# Minimum optical phonon frequency and density of crystals of space group P3m1

For 12 crystals of space group P3m1, this entry gives minimum optical phonon frequency and density as obtained from PET-OMAD-S calculations in UPET 0.3.1.

\begin{tabular}{lrr}
\hline
crystal & min. optical phonon at Γ (cm⁻¹) & density (g/cm³) \\
\hline
Al4Ga2Sb5N & -128 & 4.6 \\
Al2In3BN6 & -157 & 5.6 \\
Si7Sn3C2 & -264 & 3.8 \\
ReMo & 43 & 15.5 \\
Zn2CdTeS2 & 42 & 5.0 \\
AuGe2SbTe5 & 25 & 7.7 \\
VAlC2 & 148 & 4.1 \\
ScAlN2 & 199 & 3.4 \\
ZrHf2CN2 & 102 & 11.4 \\
Cd4SeS3 & 30 & 5.1 \\
AgInTe2 & 25 & 5.9 \\
CdHg5Te3S3 & 14 & 7.4 \\
\hline
\end{tabular}

No clear relation between minimum optical phonon frequency and density appears in this table. The minimum optical phonon frequency ranges from -264 cm⁻¹ for Si7Sn3C2 to 199 cm⁻¹ for ScAlN2.

In the phonon table, a negative frequency denotes an imaginary mode. Such a mode shows that the structure is not stable in this form.